We ran rVV10 in VASP 6.6.1 on 9 elemental crystals. What came out is the elastic constant C44, Poisson's ratio and longitudinal speed of sound you see in the table.

```
crystal,structure,C44 (GPa),Poisson's ratio,longitudinal speed of sound (km/s)
C,diamond,549.7,0.0710,17.89
Si,diamond,75.2,0.2088,8.69
Sn,diamond,23.9,0.2781,3.37
Ni,fcc,123.6,0.2959,5.94
Al,fcc,39.1,0.3127,6.73
Cu,fcc,74.9,0.3428,4.82
Ag,fcc,41.0,0.3698,3.61
Pd,fcc,61.2,0.3855,4.38
Au,fcc,23.6,0.4404,2.95
```

Now compare the elastic constant C44 with the longitudinal speed of sound. A higher elastic constant C44 mostly comes with a higher longitudinal speed of sound. The trend isn't perfect. Compare Cu with Al. Elastic constant C44: 74.9 GPa and 39.1 GPa. Longitudinal speed of sound: 4.82 km/s and 6.73 km/s. So Cu has the higher elastic constant C44, but its longitudinal speed of sound is lower. Which crystal has the highest longitudinal speed of sound? That's C, at 17.89 km/s. The lowest belongs to Au, at 2.95 km/s. Split the table. The 3 crystals that have the diamond structure have a mean longitudinal speed of sound of 9.98 km/s. The others have 4.74 km/s.